The values of minimum direct gaps in the table come from r2SCAN+rVV10 calculations in VASP on 16 crystals that contain oxygen. The crystal structures stem from an earlier rVV10 relaxation. The mean atomic mass does not come from the calculations but follows from the formula.

| crystal | mean atomic mass (u) | minimum direct gap (eV) |
|---|---|---|
| Ge4TeSeSO (Pm) | 68.14 | 0.6 |
| Pb4TeSeSO (Pm) | 135.43 | 1.2 |
| CdSnO2 (P4mm) | 65.78 | 1.4 |
| CdSnO2 (Cmc2_1) | 65.78 | 1.5 |
| WO2 (P6_3/mmc) | 71.95 | 1.6 |
| AuHO2 (Pmn2_1) | 57.49 | 1.8 |
| TaPb2BiO6 (Pmm2) | 90.03 | 1.9 |
| SnPbO2 (Cmc2_1) | 89.48 | 1.9 |
| NbSn2BiO6 (Pmm2) | 63.53 | 2.0 |
| ZnSnO2 (P4mm) | 54.02 | 2.1 |
| LaTaPb2O6 (Pmm2) | 83.03 | 2.3 |
| MgSnO2 (P4mm) | 43.75 | 2.4 |
| PbO (P4/nmm) | 111.60 | 2.4 |
| Ba2NbBiO6 (Pmm2) | 67.25 | 2.6 |
| TiSnPb2O6 (P4mm) | 67.70 | 2.8 |
| ScTaPb2O6 (Pmm2) | 73.63 | 3.1 |

At 3.1 eV, the minimum direct gap of ScTaPb2O6 exceeds that of every other crystal here, and at 0.6 eV, the minimum direct gap of Ge4TeSeSO falls below all the rest. Across the table, the mean atomic mass gives no clear guide to the minimum direct gap.